### Crystals of three elements compared by density, maximum zone-centre phonon frequency without LO shift, mean nearest-neighbour distance and minimum optical phonon frequency

This memo covers 9 crystals of three elements. Their density, maximum zone-centre phonon frequency without LO shift, mean nearest-neighbour distance and minimum optical phonon frequency come from SCAN calculations run in GPAW and are given in the table that follows.

```
crystal     structure  density (g/cm³)  max. phonon at Γ, no LO shift (cm⁻¹)  mean nearest-neighbour distance (Å)  min. optical phonon at Γ (cm⁻¹)
CsTlI2          P-3m1            4.896                                 69.23                               3.6239                            29.65
RbNaSe   half-Heusler            2.911                                121.90                               3.2624                            92.87
KNaSe    half-Heusler            2.450                                154.82                               3.1428                           125.24
Na4AsBr        I4/mmm            2.433                                211.57                               3.0309                            28.28
ZrPtGe   half-Heusler           10.420                                221.18                               2.6484                           181.06
Ga2AsP          P-4m2            4.709                                364.07                               2.4007                            92.35
Na3AuO          Pm-3m            5.032                                386.13                               2.4534                            83.82
Al2AsP          P-4m2            3.070                                419.59                               2.3994                           125.12
GaAlP2           P3m1            3.212                                438.72                               2.3678                            96.21
```

In most rows, a larger mean nearest-neighbour distance is paired with a lower maximum zone-centre phonon frequency without LO shift. Treat this as a tendency, not a rule. Na3AuO and Ga2AsP go against this tendency. The mean nearest-neighbour distance of Na3AuO (2.4534 Å) is larger than that of Ga2AsP (2.4007 Å), yet its maximum zone-centre phonon frequency without LO shift (386.13 cm⁻¹) is higher than the maximum zone-centre phonon frequency without LO shift of Ga2AsP (364.07 cm⁻¹).